A table of crystals of space group I-42d with their lattice parameter c and mean nearest-neighbour distance

The table lists 7 crystals of space group I-42d with their lattice parameter c and mean nearest-neighbour distance, calculated with HSEsol in VASP 6.6.1.

\begin{tabular}{lrr}
\hline
crystal & c (Å) & mean nearest-neighbour distance (Å) \\
\hline
CdSnP2 & 11.4924 & 2.512 \\
ZnSnAs2 & 11.6623 & 2.486 \\
ZnGeAs2 & 11.1127 & 2.425 \\
GaCuSe2 & 10.9935 & 2.401 \\
GaAuS2 & 10.5648 & 2.328 \\
LiGaS2 & 10.1840 & 2.301 \\
GaCuS2 & 10.4261 & 2.276 \\
\hline
\end{tabular}

Crystals with a larger lattice parameter c mostly have a larger mean nearest-neighbour distance as well. For ZnSnAs2 and CdSnP2, the lattice parameter c is 11.6623 Å and 11.4924 Å, and the mean nearest-neighbour distance is 2.486 Å and 2.512 Å. Here the crystal with the larger lattice parameter c has the smaller mean nearest-neighbour distance, against the tendency.